For 15 crystals of three elements, the band gaps were calculated with HSE06@PBE, using GPAW 26.7.0. The values are given in the table below. The crystal structures had been relaxed with r2SCAN before these calculations. The values of the mean atomic mass follow directly from the chemical formula and are not calculated results.

| crystal | structure | mean atomic mass (u) | band gap (eV) |
|---|---|---|---|
| Al4AsP3 | R3m | 34 | 2.029 |
| Mg3CdSe4 | Cm | 63 | 2.832 |
| AlInSe3 | Cm | 76 | 1.322 |
| KCdF3 | cubic perovskite | 42 | 5.030 |
| Cs3PtF5 | P4/mbm | 77 | 4.910 |
| Mg3ZnS4 | C2/m | 33 | 2.731 |
| ZrSO | half-Heusler | 46 | 2.679 |
| MgZn4O5 | P3m1 | 37 | 2.765 |
| RbAuCl3 | C2/m | 78 | 1.483 |
| Si22SnC | Amm2 | 31 | 0.918 |
| Cs3AuS | P6_3/mmc | 126 | 2.671 |
| LuTaO4 | Pc | 70 | 5.659 |
| CaSeO4 | Cmcm | 31 | 5.950 |
| Be4TeSe3 | P-43m | 50 | 2.824 |
| Lu2MgO4 | I4/mmm | 63 | 4.916 |

In this set, the band gap is largest for CaSeO4 and smallest for Si22SnC, with values of 5.950 eV and 0.918 eV. No consistent connection is found between the mean atomic mass and the band gap of the crystals listed.